The values below are calculated, not measured. They give the band gap and net spin moment per atom of 10 crystals of space group R-3, from PBEsol runs in GPAW 26.7.0. The crystal structures were relaxed beforehand with PBE. The mean atomic mass needs no calculation. The formula fixes it.

```
crystal     band gap (eV)  mean atomic mass (u)  net moment per atom (μB)
AlFeBi2O6             0.7                 59.68                      0.50
La2AlFeO6             0.4                 45.66                      0.50
TiNiO3                0.8                 30.91                      0.40
HfNiO3                1.1                 57.04                      0.40
La2CrAlO6             1.7                 45.28                      0.30
TiVO3                 0.0                 29.36                      0.25
La2AlRuO6             0.0                 50.19                      0.09
CaLi3MnN3             0.9                 19.73                      0.00
CaLi3MnAs3            0.4                 42.58                      0.00
LiNiPO4               1.5                 22.94                      0.00
```

As a rule, the mean atomic mass is higher where the net spin moment per atom is larger. The rule does not always hold. La2AlRuO6 and TiNiO3 are a counterexample. With 0.40 μB against 0.09 μB, TiNiO3 has the larger net spin moment per atom. But its mean atomic mass is lower: 30.91 u, against 50.19 u for La2AlRuO6. A further case does not fit either. For La2AlFeO6 the net spin moment per atom is 0.50 μB, and for HfNiO3 it is 0.40 μB. The net spin moment per atom of La2AlFeO6 is therefore larger. Its mean atomic mass, however, is lower: 45.66 u for La2AlFeO6 and 57.04 u for HfNiO3. The net spin moment per atom averages 0.00 μB over the 3 crystals that contain lithium. Over the other crystals it averages 0.35 μB.